Each of the 11 point defects in crystals that contain carbon in the table has been treated with SevenNet-l3i5+D3(BJ) in SevenNet, and the change in volume per atom and distance to the site's neighbours given there are the results of these calculations.

| crystal | crystal structure | defect | change in volume (%) | mean distance to neighbours (Å) |
|---|---|---|---|---|
| SiC2N4 | Pn-3m | Ga-doped, cell of 56 atoms | −9.4 | 1.700 |
| H6C6Br3N | P2_1/m | I-doped, cell of 32 atoms | 1.7 | 2.133 |
| Si2SnC3 | Imm2 | B-doped, cell of 30 atoms | 0.9 | 1.991 |
| CuBC4N4 | P-43m | Al-doped, cell of 40 atoms | −0.9 | 1.837 |
| Si7SnC8 | Cm | 7.14% Bi | 3.9 | 2.186 |
| Si5SnC6 | P3m1 | 16.7% N | −1.1 | 1.925 |
| AgBC4N4 | P-43m | As-doped, cell of 40 atoms | 1.6 | 1.657 |
| Mg2C3 | Pnnm | 8.33% O | 0.4 | 1.936 |
| K2CaC2O6 | R-3m | 25% Al | 5.8 | 1.681 |
| Y2CS | R-3m | N-doped, cell of 28 atoms | −0.7 | 2.494 |
| SiC | P6_3mc | N-doped, cell of 32 atoms | −0.3 | 1.901 |

Across these crystals, distance to the site's neighbours and change in volume per atom appear to vary independently of one another. Of the crystals listed, N-doped Y2CS has the largest distance to the site's neighbours, at 2.494 Å, and As-doped AgBC4N4 the smallest, at 1.657 Å.